### Crystals of space group R3m: mean nearest-neighbour distance, maximum atomic spin moment and density of states near the Fermi level

In this experiment 6 crystals of space group R3m were calculated with PBEsol in the unnamed plane-wave code, and their mean nearest-neighbour distance, maximum atomic spin moment and density of states near the Fermi level are set out below.

```
crystal     mean nearest-neighbour distance (Å)  max. spin moment of an atom (μB)  DOS within 0.2 eV of the Fermi level (states/eV per atom)
MnCd4Te4Se                                 2.72                               4.4                                                        0.0
CoNi3Ag4                                   2.60                               1.8                                                        1.1
Mn2TeSe                                    2.55                               4.2                                                        0.6
CoNi2Pd2                                   2.53                               1.9                                                        1.3
Ni4PdPt2                                   2.52                               0.8                                                        1.6
Al4CoAs4Se                                 2.41                               1.4                                                        0.3
```

The mean nearest-neighbour distance ranges from 2.41 Å for Al4CoAs4Se to 2.72 Å for MnCd4Te4Se. Sorting the table by maximum atomic spin moment shows the mean nearest-neighbour distance increasing for the most part. A departure from this is found for Mn2TeSe and CoNi3Ag4. Although the maximum atomic spin moment of Mn2TeSe is larger (4.2 μB versus 1.8 μB), its mean nearest-neighbour distance is smaller (2.55 Å versus 2.60 Å).